With PBE in GPAW with local orbitals, the band gaps were calculated for 12 crystals that contain zinc. The table collects the results. The geometries come from an earlier relaxation with PBEsol. The column for mean atomic mass comes straight from the formula of each crystal, not from the calculations. The band gaps here come from PBE, which usually gives smaller values than are measured.

| crystal | structure | mean atomic mass (u) | band gap (eV) |
|---|---|---|---|
| CaZnC2O6 | R-3 | 23 | 4.1 |
| ZnSiN2 | Pna2_1 | 30 | 3.5 |
| Na2Zn2S3 | P2_1/c | 39 | 2.2 |
| ZnO | zinc blende | 41 | 0.7 |
| ZnS | zinc blende | 49 | 2.2 |
| Zn2SeS | P-4m2 | 60 | 1.7 |
| MgZnSe2 | P3m1 | 62 | 1.7 |
| Zn2TeS | P3m1 | 73 | 0.3 |
| ZnTe | zinc blende | 96 | 1.4 |
| ZnIn2 | I4/mcm | 98 | 0.0 |
| ZnGeTe3 | Pm | 104 | 0.0 |
| SrHfZn3CdSb4 | Pm | 106 | 0.0 |

For the crystals that contain tellurium, 3 in number, the mean band gap is 0.6 eV. The rest come to 1.8 eV. A higher mean atomic mass usually comes with a smaller band gap in this table, with some exceptions. Not every pair follows this. MgZnSe2 has a higher mean atomic mass than ZnO, 62 u against 41 u, yet its band gap is larger: 1.7 eV against 0.7 eV.